### Calculated minimum optical phonon frequency, mean nearest-neighbour distance, density and Poisson's ratio of crystals of space group C2

Calculations with SevenNet-0+D3(BJ), carried out in SevenNet, gave the minimum optical phonon frequency, mean nearest-neighbour distance, density and Poisson's ratio of 6 crystals of space group C2 shown in the table.

| crystal | min. optical phonon at Γ (cm⁻¹) | mean nearest-neighbour distance (Å) | density (g/cm³) | Poisson's ratio |
|---|---|---|---|---|
| ZnHg2Se3 | 30 | 2.518 | 7.9 | 0.34 |
| Zn6Te5Se | 45 | 2.567 | 5.6 | 0.37 |
| Ga2In3Sb5 | 46 | 2.716 | 5.6 | 0.37 |
| K2GePbO4 | 53 | 2.083 | 5.0 | 0.32 |
| LuScSi2O7 | 115 | 1.728 | 4.9 | 0.31 |
| Al3Ga4As7 | 73 | 2.451 | 4.6 | 0.31 |

When the crystals were compared pairwise, the one with the larger mean nearest-neighbour distance usually also had the higher Poisson's ratio. For Al3Ga4As7 and K2GePbO4, the relation was reversed: Al3Ga4As7 had the larger mean nearest-neighbour distance (2.451 Å, compared with 2.083 Å), yet its Poisson's ratio (0.31) was lower than that of K2GePbO4 (0.32).